This table lists the electron affinity and ionisation energy of 12 films with (110) faces, calculated with LAK in VASP. Before the present calculations, each structure was relaxed with r2SCAN.

<table>
<tr><th>crystal</th><th>crystal structure</th><th>film</th><th>electron affinity (eV)</th><th>ionisation energy (eV)</th></tr>
<tr><td>RbNaF2(110)</td><td>P4/mmm</td><td>13.2 Å</td><td>0.732</td><td>5.95</td></tr>
<tr><td>SrSe(110)</td><td>rock salt</td><td>11.0 Å</td><td>2.148</td><td>4.27</td></tr>
<tr><td>SrCaTe2(110)</td><td>P4/mmm</td><td>12.9 Å</td><td>2.484</td><td>4.84</td></tr>
<tr><td>CaC2(110)</td><td>I4/mmm</td><td>10.8 Å</td><td>3.242</td><td>5.26</td></tr>
<tr><td>TaP(110)</td><td>I4_1md</td><td>8.3 Å</td><td>3.925</td><td>3.99</td></tr>
<tr><td>GaP(110)</td><td>zinc blende</td><td>11.5 Å</td><td>4.030</td><td>5.73</td></tr>
<tr><td>Ti2GaPt2Sb(110)</td><td>I-42d</td><td>10.7 Å</td><td>4.176</td><td>4.23</td></tr>
<tr><td>AlN(110)</td><td>rock salt</td><td>4.3 Å</td><td>4.305</td><td>4.45</td></tr>
<tr><td>HfMoN2O2(110)</td><td>C2/m</td><td>11.2 Å</td><td>4.390</td><td>6.24</td></tr>
<tr><td>RhPSe(110)</td><td>P2_13</td><td>8.2 Å</td><td>4.544</td><td>4.61</td></tr>
<tr><td>Si2GeC(110)</td><td>I-42d</td><td>8.8 Å</td><td>4.767</td><td>4.88</td></tr>
<tr><td>HfSnO4(110)</td><td>I4_1md</td><td>4.8 Å</td><td>5.207</td><td>8.17</td></tr>
</table>

The values of the ionisation energy and of the electron affinity appear unrelated across these crystals. SrCaTe2(110) and Si2GeC(110) have nearly the same ionisation energy (4.84 eV and 4.88 eV) but clearly different values of the electron affinity (2.484 eV and 4.767 eV).